Crystals that contain cobalt: mean nearest-neighbour distance and c-axis product of resistivity and mean free path

For 12 crystals that contain cobalt we have calculated the mean nearest-neighbour distance and c-axis product of resistivity and mean free path with PBEsol, using VASP, and the results are collected in the following table. One column stands apart: the mean atomic mass is fixed by the formula and is not a result of the calculations.

```json
[
  {"crystal": "AlCoNiCu", "structure": "I-4m2", "mean nearest-neighbour distance (Å)": 2.50, "mean atomic mass (u)": 52.0, "c-axis product of resistivity and mean free path (×10⁻¹⁶ Ω m²)": 8.3},
  {"crystal": "ZrCo2Si2", "structure": "I4/mmm", "mean nearest-neighbour distance (Å)": 2.35, "mean atomic mass (u)": 53.1, "c-axis product of resistivity and mean free path (×10⁻¹⁶ Ω m²)": 8.3},
  {"crystal": "FeCo3", "structure": "P4/mmm", "mean nearest-neighbour distance (Å)": 2.44, "mean atomic mass (u)": 58.2, "c-axis product of resistivity and mean free path (×10⁻¹⁶ Ω m²)": 6.9},
  {"crystal": "CoNi2Cu", "structure": "I-4m2", "mean nearest-neighbour distance (Å)": 2.45, "mean atomic mass (u)": 60.0, "c-axis product of resistivity and mean free path (×10⁻¹⁶ Ω m²)": 9.6},
  {"crystal": "MnFeCoPd", "structure": "P4mm", "mean nearest-neighbour distance (Å)": 2.48, "mean atomic mass (u)": 69.0, "c-axis product of resistivity and mean free path (×10⁻¹⁶ Ω m²)": 10.3},
  {"crystal": "MnCoNiPd", "structure": "P4mm", "mean nearest-neighbour distance (Å)": 2.50, "mean atomic mass (u)": 69.7, "c-axis product of resistivity and mean free path (×10⁻¹⁶ Ω m²)": 13.9},
  {"crystal": "CoNiMo", "structure": "P3m1", "mean nearest-neighbour distance (Å)": 2.50, "mean atomic mass (u)": 71.2, "c-axis product of resistivity and mean free path (×10⁻¹⁶ Ω m²)": 14.6},
  {"crystal": "CoRh", "structure": "P3m1", "mean nearest-neighbour distance (Å)": 2.52, "mean atomic mass (u)": 80.9, "c-axis product of resistivity and mean free path (×10⁻¹⁶ Ω m²)": 9.6},
  {"crystal": "CoPd", "structure": "P-6m2", "mean nearest-neighbour distance (Å)": 2.51, "mean atomic mass (u)": 82.7, "c-axis product of resistivity and mean free path (×10⁻¹⁶ Ω m²)": 14.2},
  {"crystal": "CoAg", "structure": "R-3m", "mean nearest-neighbour distance (Å)": 2.67, "mean atomic mass (u)": 83.4, "c-axis product of resistivity and mean free path (×10⁻¹⁶ Ω m²)": 8.7},
  {"crystal": "TaCo2Ir", "structure": "P4/mmm", "mean nearest-neighbour distance (Å)": 2.61, "mean atomic mass (u)": 122.8, "c-axis product of resistivity and mean free path (×10⁻¹⁶ Ω m²)": 8.4},
  {"crystal": "CoPt", "structure": "P4/mmm", "mean nearest-neighbour distance (Å)": 2.62, "mean atomic mass (u)": 127.0, "c-axis product of resistivity and mean free path (×10⁻¹⁶ Ω m²)": 6.8}
]
```

The largest c-axis product of resistivity and mean free path in the table belongs to CoNiMo (14.6 ×10⁻¹⁶ Ω m²), the smallest to CoPt (6.8 ×10⁻¹⁶ Ω m²). The mean atomic mass and the c-axis product of resistivity and mean free path do not appear to be related in any clear way for these crystals.

MnFeCoPd and MnCoNiPd have nearly the same mean atomic mass, 69.0 u and 69.7 u, but clearly different c-axis product of resistivity and mean free path: 10.3 ×10⁻¹⁶ Ω m² for MnFeCoPd and 13.9 ×10⁻¹⁶ Ω m² for MnCoNiPd. The 3 crystals that contain palladium have a mean c-axis product of resistivity and mean free path of 12.8 ×10⁻¹⁶ Ω m², the others one of 9.0 ×10⁻¹⁶ Ω m².